The density and volume per atom of crystals that contain niobium

Using VASP at the PBEsol level, we have calculated the density and volume per atom of 12 crystals that contain niobium, and the table below sets them side by side. We should add that the mean atomic mass does not come from the calculations, since it is fixed by the chemical formula alone.

| crystal | mean atomic mass (u) | density (g/cm³) | volume per atom (Å³) |
|---|---|---|---|
| Nb2N (P-3m1) | 67 | 8.2 | 13.42 |
| LiNbO3 (R-3c) | 30 | 4.7 | 10.56 |
| Li4NbO4 (I4/m) | 21 | 3.2 | 10.52 |
| NbPb (P4/mmm) | 150 | 11.9 | 20.96 |
| NbVRe (Fmm2) | 110 | 12.2 | 14.94 |
| NbSb (Cm) | 107 | 8.3 | 21.37 |
| NbAs (wurtzite) | 84 | 7.0 | 19.89 |
| Nb3O (Pm-3n) | 74 | 8.3 | 14.72 |
| ZrNbN2 (R-3m) | 53 | 7.9 | 11.09 |
| Nb2SnC (P6_3/mmc) | 79 | 8.5 | 15.53 |
| NbSi (rock salt) | 60 | 6.1 | 16.57 |
| Nb4GaSe8 (F-43m) | 83 | 6.4 | 21.41 |

- The density is highest for NbVRe, where it reaches 12.2 g/cm³, and lowest for Li4NbO4, where it comes to 3.2 g/cm³.
- We can see a general tendency here: where the density is higher, the mean atomic mass is mostly higher as well.
- The tendency does not hold for Nb2N and Nb4GaSe8. With a higher density (8.2 g/cm³ against 6.4 g/cm³), Nb2N still has a lower mean atomic mass (67 u against 83 u).
- The atoms of Nb4GaSe8 occupy more room than those of Nb2N, at 21.41 Å³ per atom against 13.42 Å³. Because density equals mean atomic mass divided by volume per atom, this is why Nb4GaSe8 is less dense even though its atoms are heavier.
- We see the same kind of departure in Nb3O and NbAs. Of the two, Nb3O has the higher density, with 8.3 g/cm³ against 7.0 g/cm³ for NbAs, and yet the mean atomic mass of Nb3O, 74 u, is lower than that of NbAs, 84 u.
- Density is the mean atomic mass over the volume per atom, so the heavier atoms of NbAs are outweighed by the space they fill. Each takes up 19.89 Å³, against 14.72 Å³ in Nb3O, and this is why NbAs is the less dense crystal.
- For the 3 crystals that contain oxygen, the mean density is 5.4 g/cm³, and for all the others it is 8.5 g/cm³.